## Crystals of two elements: volumes per atom

For 9 crystals of two elements, the volumes per atom were calculated with PBE+D4 using VASP, and the results are given below. Mean atomic masses were taken from the formulas and did not come from the calculations.

| crystal | volume per atom (Å³) | mean atomic mass (u) |
|---|---|---|
| CdTe (wurtzite) | 34.618 | 120.00 |
| CdTe (zinc blende) | 34.596 | 120.00 |
| BiTe (P-3m1) | 33.650 | 168.29 |
| Sb2Te3 (R-3m) | 31.424 | 125.26 |
| AgI (P4/nmm) | 30.010 | 117.39 |
| In2Se3 (R-3m) | 24.925 | 93.31 |
| CdO (P4_2/mnm) | 17.387 | 64.20 |
| SiC (P6_3mc) | 10.294 | 20.05 |
| MgH2 (rutile) | 9.903 | 8.77 |

A higher mean atomic mass generally went together with a larger volume per atom. BiTe was an exception when compared with CdTe (wurtzite). Its mean atomic mass was higher, 168.29 u against 120.00 u, and yet its volume per atom was smaller, 33.650 Å³ against 34.618 Å³. The mean volume per atom was 33.572 Å³ for the 4 crystals that contain tellurium, and 18.504 Å³ for the rest.